# Crystals that contain phosphorus: effective hole mass, volume per atom, effective electron mass and density

The effective hole mass, volume per atom, effective electron mass and density of 10 crystals that contain phosphorus were calculated with r2SCAN in GPAW 26.7.0 and are tabulated below.

| crystal | structure | hole mass (mₑ) | volume per atom (Å³) | electron mass (mₑ) | density (g/cm³) |
|---|---|---|---|---|---|
| Sr2ZnP2 | I4/mmm | 0.459 | 29.7 | 0.468 | 3.380 |
| In3SbP2 | Imm2 | 0.085 | 28.4 | 0.041 | 5.141 |
| InP | zinc blende | 0.165 | 25.7 | 0.074 | 4.717 |
| InP | wurtzite | 0.207 | 25.7 | 0.081 | 4.718 |
| AlIn2AsP2 | P3m1 | 0.208 | 24.7 | 0.102 | 4.401 |
| Al4As3P | I-42m | 0.289 | 22.3 | 0.310 | 3.381 |
| Cu2AgPSe4 | I-42m | 0.200 | 21.9 | 0.088 | 5.522 |
| AlGa3P4 | P-43m | 0.261 | 20.6 | 0.319 | 3.633 |
| Li5PS4Cl2 | Amm2 | 1.469 | 18.7 | 1.189 | 1.962 |
| OsP2 | Pnnm | 1.038 | 14.8 | 0.802 | 9.460 |

- In most cases the effective electron mass is larger where the effective hole mass is larger.
- The tendency does not hold for InP (wurtzite) and Cu2AgPSe4: the effective hole mass of InP (wurtzite) is larger (0.207 mₑ against 0.200 mₑ), while its effective electron mass is smaller (0.081 mₑ against 0.088 mₑ).
- Among these crystals the effective electron mass is largest for Li5PS4Cl2 (1.189 mₑ) and smallest for In3SbP2 (0.041 mₑ).